**Elastic constant C12, Poisson's ratio and Debye temperature of crystals of space group P6_3mc**

Below are the elastic constant C12, Poisson's ratio and Debye temperature of 11 crystals of space group P6_3mc. They were calculated with UPET, using PET-OMat-S.

| crystal | C12 (GPa) | Poisson's ratio | elastic Debye temperature (K) |
|---|---|---|---|
| TiAlWC | 105 | 0.23 | 509.8 |
| VSbC2 | 104 | 0.34 | 356.4 |
| ZrSiC2 | 99 | 0.34 | 487.3 |
| Si2GeC3 | 98 | 0.17 | 933.6 |
| ScGaAu | 95 | 0.32 | 261.1 |
| Si3GeC2 | 86 | 0.31 | 553.7 |
| ScAlAu | 82 | 0.29 | 298.3 |
| La4CdS6O | 53 | 0.32 | 269.0 |
| CdS | 45 | 0.35 | 223.4 |
| SiSn | 32 | 0.23 | 307.4 |
| Ga2InSb3 | 29 | 0.26 | 214.4 |

The calculated elastic constant C12 was highest for TiAlWC (105 GPa) and lowest for Ga2InSb3 (29 GPa). As a tendency, the elastic constant C12 was higher for crystals with a higher Debye temperature. One exception was Si3GeC2: its Debye temperature was higher than that of VSbC2 (553.7 K against 356.4 K), yet its elastic constant C12 was lower (86 GPa against 104 GPa). Averaged over the 5 crystals that contain carbon, the elastic constant C12 was 98 GPa. For the remaining crystals the mean was 56 GPa.